The following table gathers 13 crystals of space group P4/mmm that contain platinum, together with their degree of spin polarisation near the Fermi level, net spin moment per atom and density of states near the Fermi level as calculated at the LDA level in Quantum ESPRESSO. The structures entering these calculations come from an earlier relaxation with PBEsol. Keep in mind that the mean atomic mass needs no calculation at all: the formula alone determines it.

| crystal | degree of spin polarisation (%) | net moment per atom (μB) | mean atomic mass (u) | DOS within 0.2 eV of the Fermi level (states/eV per atom) |
|---|---|---|---|---|
| Fe2NiPt | 24.11 | 1.58 | 91.4 | 0.709 |
| FeCoPt2 | 44.06 | 1.37 | 126.2 | 0.816 |
| Fe5Co2NiPt2 | 55.46 | 1.81 | 84.6 | 0.851 |
| Mn2NiPt | 9.63 | 1.96 | 90.9 | 0.935 |
| Fe6NiPt | 55.79 | 2.10 | 73.6 | 1.027 |
| Fe3NiPt2 | 68.17 | 1.66 | 102.7 | 1.029 |
| Co2NiPt | 63.70 | 1.16 | 92.9 | 1.077 |
| FePdPt2 | 41.03 | 1.07 | 138.1 | 1.237 |
| FeNi5Pt2 | 54.27 | 0.82 | 92.4 | 1.308 |
| CoNi6Pt | 71.06 | 0.72 | 75.8 | 1.450 |
| Fe5Co2PdPt2 | 9.91 | 1.18 | 89.4 | 1.562 |
| Co2NiPt4Ir | 47.18 | 0.52 | 143.6 | 1.565 |
| MnNi6Pt | 31.78 | 0.80 | 75.3 | 1.603 |

If you plot the net spin moment per atom against the density of states near the Fermi level, most points follow a falling trend, so a higher density of states near the Fermi level usually means a smaller net spin moment per atom. Not every pair follows the trend. Compare Fe6NiPt and Fe2NiPt: the density of states near the Fermi level is 1.027 states/eV per atom for Fe6NiPt and 0.709 states/eV per atom for Fe2NiPt, while the net spin moment per atom is 2.10 μB and 1.58 μB, so here the net spin moment per atom is larger for the crystal whose density of states near the Fermi level is higher.

Compare also Mn2NiPt with FeCoPt2. Although Mn2NiPt has the higher density of states near the Fermi level, 0.935 states/eV per atom as opposed to 0.816 states/eV per atom, the net spin moment per atom of Mn2NiPt is larger: 1.96 μB against 1.37 μB for FeCoPt2. Of all the crystals here, Fe6NiPt has the largest net spin moment per atom (2.10 μB), while Co2NiPt4Ir has the smallest (0.52 μB). Although the density of states near the Fermi level of Fe5Co2PdPt2 (1.562 states/eV per atom) is close to that of Co2NiPt4Ir (1.565 states/eV per atom), the net spin moment per atom is 1.18 μB for Fe5Co2PdPt2 and 0.52 μB for Co2NiPt4Ir.